### Volume per atom and density for crystals that contain arsenic

The table below gives calculated volume per atom and density for 16 crystals that contain arsenic, obtained with PBEsol as implemented in VASP 6.6.1. Mean atomic mass depends only on the formula, so it is listed as given rather than computed.

| crystal | volume per atom (Å³) | density (g/cm³) | mean atomic mass (u) |
|---|---|---|---|
| Bi3AsS3 (R3m) | 28.502 | 6.642 | 114.01 |
| Al3InBi3As (Cm) | 30.728 | 6.064 | 112.20 |
| ZrAlTlAs2 (P-4m2) | 26.282 | 5.970 | 94.49 |
| Al2In4Sb3As3 (P3m1) | 29.604 | 5.157 | 91.94 |
| AlIn3SbAs3 (P3m1) | 28.378 | 5.251 | 89.75 |
| Ag3AsSe4 (Pmn2_1) | 24.206 | 6.126 | 89.30 |
| Al2Ga3InSb4As2 (C2) | 22.067 | 6.364 | 84.57 |
| GaInAs2 (Cm) | 25.394 | 5.466 | 83.60 |
| Ga3As2N (Cc) | 18.103 | 5.703 | 62.17 |
| Ga2AsN (P3m1) | 16.633 | 5.700 | 57.09 |
| Al3Ga5As4P4 (R3m) | 21.480 | 4.122 | 53.32 |
| CaAs2C (R-3m) | 29.373 | 2.854 | 50.48 |
| ZnAgAsO4 (I-4) | 14.597 | 5.073 | 44.60 |
| Ca2MgAsN (P4/mmm) | 18.874 | 3.403 | 38.68 |
| Al5As2P3 (R3m) | 21.415 | 2.929 | 37.77 |
| Ca3AsF3 (Pm-3m) | 21.565 | 2.774 | 36.02 |

As a rule, though not without exception, a higher mean atomic mass is accompanied by a larger volume per atom in this set. One counter-example is Ag3AsSe4, whose mean atomic mass of 89.30 u is higher than the 50.48 u of CaAs2C. Even so, its volume per atom is smaller, at 24.206 Å³ compared with 29.373 Å³. Al3InBi3As has the largest volume per atom of all entries, at 30.728 Å³. At the other end is ZnAgAsO4, with 14.597 Å³. Averaged over the 3 entries that contain nitrogen, the volume per atom is 17.870 Å³, compared with 24.892 Å³ for the rest.